# Computed maximum gap near the Fermi level and maximum atomic spin moment for a set of point defects in crystals that contain nitrogen

Calculated maximum gap near the Fermi level and maximum atomic spin moment are given below for 6 point defects in crystals that contain nitrogen. All values were obtained with r2SCAN-L using VASP. The crystal structures were relaxed beforehand with r2SCAN.

| crystal | crystal structure | defect | max. gap near the Fermi level (eV) | max. spin moment of an atom (μB) |
|---|---|---|---|---|
| ZnSiN2 | Pna2_1 | Sb-doped, cell of 32 atoms | 1.9 | 0.186 |
| Ge2N2O | Cmc2_1 | In-doped, cell of 40 atoms | 2.6 | 0.217 |
| MgCN2 | R-3m | Ag-doped, cell of 64 atoms | 3.4 | 0.255 |
| BN | wurtzite | Se-doped, cell of 48 atoms | 1.6 | 0.333 |
| AlN | wurtzite | Na-doped, cell of 48 atoms | 3.7 | 0.370 |
| Si3N4 | P6_3/m | Nb-doped, cell of 42 atoms | 2.0 | 0.680 |

Knowing the maximum gap near the Fermi level of a crystal in this set gives little indication of its maximum atomic spin moment. The largest maximum atomic spin moment here belongs to Nb-doped Si3N4 (0.680 μB), and the smallest to Sb-doped ZnSiN2 (0.186 μB).